Table of phonon-limited resistivity at 300 K, electron mean free path at 300 K and volume per atom for crystals of space group P6_3/mmc that contain copper

For 10 crystals of space group P6_3/mmc that contain copper, the table gives the phonon-limited resistivity at 300 K, electron mean free path at 300 K and volume per atom as calculated with PBEsol in the unnamed plane-wave code.

\begin{tabular}{lrrr}
\hline
crystal & resistivity from phonons at 300 K (μΩ cm) & electron mean free path at 300 K (nm) & volume per atom (Å³) \\
\hline
Cu3Ir & 16.97 & 5.9 & 12.11 \\
LaCuSi & 49.62 & 8.2 & 20.71 \\
Cu3Ge & 7.48 & 13.1 & 12.22 \\
Cu3Sn & 6.79 & 15.0 & 13.83 \\
InCu3 & 5.31 & 15.7 & 13.62 \\
AlCu3 & 4.28 & 19.6 & 11.96 \\
NiCu3 & 3.38 & 25.3 & 11.04 \\
Cu3Au & 3.57 & 26.2 & 12.79 \\
Cu3Pd & 3.07 & 29.8 & 12.20 \\
Cu & 1.95 & 36.5 & 11.32 \\
\hline
\end{tabular}

A higher phonon-limited resistivity at 300 K is, for the most part, accompanied by a shorter electron mean free path at 300 K. LaCuSi and Cu3Ir depart from this pattern. The phonon-limited resistivity at 300 K is higher for LaCuSi (49.62 μΩ cm) than for Cu3Ir (16.97 μΩ cm), yet the electron mean free path at 300 K of LaCuSi, at 8.2 nm, is longer than the 5.9 nm found for Cu3Ir. Of the crystals in the table, LaCuSi has the highest phonon-limited resistivity at 300 K, 49.62 μΩ cm, and Cu the lowest phonon-limited resistivity at 300 K, 1.95 μΩ cm.